Calculated net spin moments per atom of crystals of space group Fm-3m

The table below gives the net spin moments per atom of 7 crystals of space group Fm-3m, as calculated with PW91 in SIESTA 5.4.2. Structural relaxation had been carried out beforehand with PBE. No calculation was needed for the mean atomic mass, since it follows from the formula.

\begin{tabular}{lrr}
\hline
crystal & mean atomic mass (u) & net moment per atom (μB) \\
\hline
Ba2LaIrO6 & 70 & 0.200 \\
Ba2MgIrO6 & 59 & 0.270 \\
Ba2CaIrO6 & 60 & 0.279 \\
Ba2SrIrO6 & 65 & 0.286 \\
K2NaMoF6 & 31 & 0.300 \\
Mn6FeIrN2 & 61 & 0.533 \\
Mn6CoIrN2 & 61 & 1.303 \\
\hline
\end{tabular}

Of all crystals listed, Mn6CoIrN2 has the largest net spin moment per atom, at 1.303 μB, and Ba2LaIrO6 the smallest, at 0.200 μB. No clear tendency is found when the mean atomic mass is compared with the net spin moment per atom in this set. The mean net spin moment per atom is 0.259 μB among the 4 crystals that contain oxygen and 0.712 μB among the others. When one element is exchanged for heavier members of the same group, as in Ba2MgIrO6 0.270 μB, Ba2CaIrO6 0.279 μB, Ba2SrIrO6 0.286 μB, the net spin moment per atom rises at each step.

Some of the crystals here exist only on paper, and calculations of this kind cannot show whether all of them can be made.